Table of density of states near the Fermi level and distance to the site's neighbours for point defects in crystals that contain nitrogen

The table below lists the density of states near the Fermi level and distance to the site's neighbours of 12 point defects in crystals that contain nitrogen. All values were calculated with PBEsol in Quantum ESPRESSO.

```
crystal,crystal structure,defect,DOS within 0.4 eV of the Fermi level (states/eV per atom),mean distance to neighbours (Å)
Al2PN,R-3m,"Si-doped, cell of 28 atoms",0.19,2.47
Al2In2PN3,Pmm2,8.33% Ge,0.12,2.38
Zr2HfN3,Immm,16.7% O,0.34,2.33
Hf4CN3,Cmmm,16.7% B,0.23,2.29
ZrHfN2,P4/mmm,"B-doped, cell of 32 atoms",0.30,2.28
ZrHf2N2,R3m,"C-doped, cell of 35 atoms",0.48,2.26
Zr3Hf5N8,P2/m,12.5% C,0.27,2.26
ZrN,NiAs type,12.5% Hf,0.26,2.26
Zr5C2N3,R-3m,20% Hf,0.25,2.24
TaN,WC type,"O-doped, cell of 36 atoms",0.08,2.24
Hf2Nb2PC2N,I4/mmm,"B-doped, cell of 32 atoms",0.37,2.24
ZrTiN2,P-6m2,11.1% Hf,0.29,2.20
```

Of the crystals listed, C-doped ZrHf2N2 has the highest density of states near the Fermi level, at 0.48 states/eV per atom, and O-doped TaN has the lowest density of states near the Fermi level, at 0.08 states/eV per atom. Sorting the table by the density of states near the Fermi level leaves the distance to the site's neighbours without any clear pattern. A mean density of states near the Fermi level of 0.33 states/eV per atom is found for the 6 crystals that contain hafnium, against 0.20 states/eV per atom for all other crystals in the table.